The values in the following table, the minimum direct gap, electron affinity and ionisation energy of 9 sheets that contain zirconium, were obtained from PBEsol calculations in VASP.

```json
[
  {"crystal": "ZrTi2S6", "minimum direct gap (eV)": 0.305, "electron affinity (eV)": 5.68, "ionisation energy (eV)": 5.88},
  {"crystal": "ZrSn2Se6", "minimum direct gap (eV)": 0.735, "electron affinity (eV)": 5.60, "ionisation energy (eV)": 5.85},
  {"crystal": "ZrHf2TiS8", "minimum direct gap (eV)": 0.584, "electron affinity (eV)": 5.57, "ionisation energy (eV)": 6.16},
  {"crystal": "Zr3Se4S2", "minimum direct gap (eV)": 1.172, "electron affinity (eV)": 5.19, "ionisation energy (eV)": 5.70},
  {"crystal": "Zr2HfSe6", "minimum direct gap (eV)": 1.141, "electron affinity (eV)": 5.15, "ionisation energy (eV)": 5.50},
  {"crystal": "ZrHf3Se7S", "minimum direct gap (eV)": 0.424, "electron affinity (eV)": 5.14, "ionisation energy (eV)": 5.52},
  {"crystal": "ZrPtSnSe6", "minimum direct gap (eV)": 1.023, "electron affinity (eV)": 4.99, "ionisation energy (eV)": 5.67},
  {"crystal": "ZrBr2", "minimum direct gap (eV)": 0.602, "electron affinity (eV)": 3.72, "ionisation energy (eV)": 4.30},
  {"crystal": "ZrI2", "minimum direct gap (eV)": 0.537, "electron affinity (eV)": 3.70, "ionisation energy (eV)": 4.12}
]
```

The ionisation energy ranges from 4.12 eV for ZrI2 up to 6.16 eV for ZrHf2TiS8. Crystals with a higher ionisation energy tend to have a larger electron affinity as well. One exception is ZrPtSnSe6, which has a higher ionisation energy than Zr2HfSe6 (5.67 eV against 5.50 eV) but a smaller electron affinity (4.99 eV against 5.15 eV). Averaged over the 4 crystals that contain sulfur, the ionisation energy comes to 5.81 eV. For the remaining crystals the mean is 5.09 eV.